### Computed densities for crystals that contain sulfur

We calculated the densities of 14 crystals that contain sulfur with r2SCAN in VASP. The results are collected in the table. The mean atomic mass is derived from the composition and does not depend on the calculations.

```
crystal       structure  mean atomic mass (u)  density (g/cm³)
MgZn3S4           P-43m                    44             3.57
Sc4ZnAs4S           R3m                    58             3.58
MgCdSeS            P3m1                    62             4.00
In2SeS4            I4/m                    62             4.19
Ba2ZrTiS6         Fm-3m                    61             4.22
Zn3Cd2TeS4          R3m                    68             4.79
SnS                Cmcm                    75             5.08
LaLu4Sc3S12          Pm                    68             5.08
CdCu2SnSe2S2         Pc                    73             5.28
Cd3HgS4              Cm                    83             5.39
HfS2           fluorite                    81             6.76
Pd2Te2SeS            Pm                    97             7.37
Pb8Se5S3             Pm                   134             7.82
TlAgS              Pnma                   115             7.84
```

- In general, the mean atomic mass is higher where the density is higher.
- Ba2ZrTiS6 does not follow this tendency: its density is higher than that of MgCdSeS (4.22 g/cm³ compared with 4.00 g/cm³), yet its mean atomic mass is lower (61 u compared with 62 u).
- Density is mean atomic mass over volume per atom, so the larger volume per atom of MgCdSeS (25.7 Å³, against 23.8 Å³ for Ba2ZrTiS6) makes it the less dense crystal even though its atoms are heavier.
- The 3 crystals that contain zinc have a mean density of 3.98 g/cm³. For the others, the mean is 5.73 g/cm³.